Computed net spin moments per atom for crystals that contain oxygen

We used VASP 6.6.1 with r2SCAN to calculate the net spin moments per atom of 7 crystals that contain oxygen. The table shows the values. The crystal structures had been relaxed beforehand with PBE+U. The mean atomic mass is not a calculated result. It follows from the formula.

| crystal | mean atomic mass (u) | net moment per atom (μB) |
|---|---|---|
| Ca2CrNiO5 (Ima2) | 30.1 | 0.444 |
| Li2GaNi3O6 (C2) | 29.6 | 0.417 |
| Li14Co2O9 (P-3) | 14.4 | 0.240 |
| Na2NiGe2O6 (Fdd2) | 31.4 | 0.182 |
| K3YV2O8 (P-3m1) | 31.1 | 0.000 |
| K3FeNiO4 (Cmcm) | 32.9 | 0.000 |
| K2Co2O3 (P2_1/c) | 34.9 | 0.000 |

Na2NiGe2O6 and K3YV2O8 are close in mean atomic mass (31.4 u, 31.1 u) but not in net spin moment per atom (0.182 μB, 0.000 μB). In general, a higher mean atomic mass goes with a smaller net spin moment per atom, with some exceptions. For Ca2CrNiO5 and Li14Co2O9 the order is not as expected. Ca2CrNiO5 has a higher mean atomic mass (30.1 u against 14.4 u) and a larger net spin moment per atom (0.444 μB against 0.240 μB).